**Computed density of states near the Fermi level and maximum atomic spin moment of point defects in crystals that contain chromium**

We report density of states near the Fermi level and maximum atomic spin moment of 12 point defects in crystals that contain chromium, all computed with PBEsol using the unnamed plane-wave code.

```
crystal,crystal structure,defect,DOS within 0.4 eV of the Fermi level (states/eV per atom),max. spin moment of an atom (μB)
CrIn2TeO8,Cmmm,"N-doped, cell of 24 atoms",0.12,1.7
Cr4InCuSe8,F-43m,"Bi-doped, cell of 28 atoms",0.24,2.9
Cr2CuS4,spinel,"O interstitial, cell of 29 atoms",0.38,2.4
CrCoS2Br2,–,"Co vacancy, sheet, cell of 35 atoms",0.39,2.5
ZrTi3CrN5,I4mm,6.67% Sn,0.40,2.1
VCrO3,R3c,"Cd-doped, cell of 40 atoms",0.42,2.1
Cr2FeS4,spinel,"Co-doped, cell of 28 atoms",0.57,2.6
CrNiSe2,P-3m1,"Bi-doped, cell of 36 atoms",0.65,2.7
ThCr4Al8,I4/mmm,25% Co,0.71,2.1
ThCr2Si2,I4/mmm,"Ta-doped, cell of 25 atoms",0.84,1.8
MnCrAs,P4/nmm,"Fe-doped, cell of 24 atoms",0.94,2.7
CrRh3,Cu3Au type,"close pair of Pt dopants, cell of 16 atoms",0.97,1.9
```

The maximum atomic spin moment appears unrelated to the density of states near the Fermi level within this set. The density of states near the Fermi level is highest for CrRh3 (close pair of Pt dopants), at 0.97 states/eV per atom, and lowest for N-doped CrIn2TeO8, at 0.12 states/eV per atom.